The following table gives the substitution energy, change in volume per atom and density of states near the Fermi level for 10 bismuth-doped crystals. These values come from PBEsol calculations carried out in the unnamed plane-wave code.

| crystal | crystal structure | defect | substitution energy (eV) | change in volume (%) | DOS within 0.4 eV of the Fermi level (states/eV per atom) |
|---|---|---|---|---|---|
| Hf4TiC2N3 | R3m | Bi-doped, cell of 30 atoms | 8.1 | 2.5 | 0.28 |
| TiNb2N3 | Cmcm | Bi-doped, cell of 24 atoms | 7.8 | 4.9 | 0.35 |
| W2B | I4/mcm | Bi-doped, cell of 24 atoms | 5.1 | 2.5 | 0.51 |
| NiSi2 | fluorite | Bi-doped, cell of 24 atoms | 2.9 | 5.9 | 0.32 |
| WSiGe | Amm2 | Bi-doped, cell of 24 atoms | 2.8 | 3.4 | 0.24 |
| Ti2Si3Ge | P2 | Bi-doped, cell of 36 atoms | 1.9 | 2.3 | 0.35 |
| NiPdSiGe | Pm | Bi-doped, cell of 32 atoms | 1.5 | 2.9 | 0.32 |
| Ag | P6_3/mmc | Bi-doped, cell of 48 atoms | 0.4 | 1.5 | 0.27 |
| BaZnPdSb2 | P4/nmm | Bi-doped, cell of 30 atoms | 0.4 | 0.7 | 0.30 |
| In4Sn3Pb | I-42m | Bi-doped, cell of 32 atoms | −0.2 | −0.2 | 0.52 |

The change in volume per atom is largest for Bi-doped NiSi2 (5.9 %) and smallest for Bi-doped In4Sn3Pb (−0.2 %). Crystals with a higher substitution energy tend to have a larger change in volume per atom as well. Bi-doped Hf4TiC2N3 departs from this trend. Its substitution energy is higher than that of Bi-doped NiSi2 (8.1 eV against 2.9 eV), yet its change in volume per atom is smaller (2.5 % against 5.9 %). A second exception is found for Bi-doped W2B and Bi-doped WSiGe. Bi-doped W2B has the higher substitution energy of the two (5.1 eV against 2.8 eV), yet its change in volume per atom is smaller than that of Bi-doped WSiGe (2.5 % against 3.4 %). The 4 crystals that contain silicon have a mean change in volume per atom of 3.6 %, compared with 2.0 % for the others. All defects are treated as neutral, with energies given for atoms exchanged with the pure elements.